Electron affinity, minimum direct gap and ionisation energy of films with (010) faces

Each row of the table belongs to one of 8 films with (010) faces and gives electron affinity, minimum direct gap and ionisation energy, calculated with LDA in SIESTA 5.4.2. The crystal structures were relaxed beforehand with another method, r2SCAN.

| crystal | crystal structure | film | electron affinity (eV) | minimum direct gap (eV) | ionisation energy (eV) |
|---|---|---|---|---|---|
| CdSb(010) | Pbca | 8.3 Å | 4.010 | 0.862 | 4.659 |
| ZnCdO2(010) | Cm | 6.8 Å | 5.180 | 0.991 | 6.160 |
| ScAlN2(010) | Pna2_1 | 13.7 Å | 2.015 | 2.712 | 4.728 |
| Ag2SO4(010) | Fddd | 11.3 Å | 5.113 | 1.395 | 6.334 |
| Cd5HgS6(010) | Cm | 18.9 Å | 4.797 | 1.092 | 5.889 |
| Li3AlGa2Se3S3(010) | Cm | 11.0 Å | 3.739 | 2.226 | 5.786 |
| Sc2GeTe3Se(010) | Imm2 | 5.8 Å | 4.410 | 0.983 | 4.911 |
| CaC2(010) | C2/c | 8.2 Å | 3.369 | 1.956 | 5.324 |

At the top of the range, Ag2SO4(010) reaches an ionisation energy of 6.334 eV. At the bottom stands CdSb(010) with 4.659 eV. On the whole, the crystals with a larger electron affinity are also those with a higher ionisation energy, with some exceptions. CdSb(010) runs against this: its electron affinity is larger than that of CaC2(010) (4.010 eV against 3.369 eV), yet its ionisation energy, 4.659 eV, is lower than the 5.324 eV of CaC2(010). On average, the ionisation energy is 6.003 eV for the 3 crystals that contain sulfur and 5.156 eV for the others.